For 12 crystals that contain bismuth, the table reports volume per atom, effective electron mass and density. All entries come from PBE+D3 calculations run in CP2K.

| crystal | volume per atom (Å³) | electron mass (mₑ) | density (g/cm³) |
|---|---|---|---|
| Ga2InBiO6 (R-3) | 12.409 | 0.749 | 7.48 |
| Bi3SbTe3Se3 (Cm) | 31.651 | 0.133 | 7.18 |
| Bi3SbTe3SeS2 (Cm) | 30.800 | 0.154 | 6.87 |
| Bi4TeS5 (C2/m) | 27.576 | 0.193 | 6.77 |
| NaBiO3 (R-3) | 15.084 | 0.347 | 6.16 |
| NaBiSe2 (Fd-3m) | 26.908 | 0.238 | 6.02 |
| SrBiSbO6 (P312) | 16.099 | 0.410 | 5.89 |
| BiSbSe2Br2 (P2_1/m) | 30.584 | 0.329 | 5.87 |
| BaLiBi (P-62m) | 33.992 | 0.172 | 5.75 |
| ZnCdBi4S8 (I-4) | 26.245 | 0.356 | 5.74 |
| BiSbSe2Cl2 (P2_1/m) | 28.437 | 0.322 | 5.45 |
| BiPF10 (P-1) | 15.103 | 1.732 | 3.94 |

In general, a larger volume per atom goes with a smaller effective electron mass in this table. Consider SrBiSbO6 and NaBiO3. Although the volume per atom of SrBiSbO6 is larger (16.099 Å³ against 15.084 Å³), its effective electron mass is larger: 0.410 mₑ against 0.347 mₑ.